Elastic constant C11 and bulk modulus for a set of crystals of two elements

Here we look at 16 crystals of two elements. Their elastic constant C11 and bulk modulus were calculated in UPET with PET-OMAD-S, and the table below shows the results.

```
crystal,C11 (GPa),bulk modulus (GPa)
Te3Se5 (Pm-3m),131,69.8
SiPb3 (P-4m2),49,35.2
ZnAl7 (P4/mmm),123,76.0
BSb (zinc blende),168,99.1
Li2Te (antifluorite),44,27.5
GaAs (zinc blende),97,63.7
WPb2 (P6_222),153,111.0
KF (rock salt),66,31.3
SiSn9 (R3m),69,42.1
ZnS (rock salt),151,87.9
Na2O (antifluorite),106,49.1
Ga2S3 (R-3c),148,90.7
GaAs (Pa-3),108,60.0
Ta3Al5 (P4/mmm),193,138.3
Ni3O4 (Fd-3m),239,220.9
ScSe (rock salt),229,95.6
```

Of all the crystals here, Ni3O4 has the highest elastic constant C11 (239 GPa), while Li2Te has the lowest (44 GPa). As a rule, though not without exceptions, the crystals whose elastic constant C11 is higher are also those whose bulk modulus is higher. Contrary to this tendency, ScSe has a higher elastic constant C11 than WPb2 (229 GPa against 153 GPa), while its bulk modulus is lower (95.6 GPa against 111.0 GPa).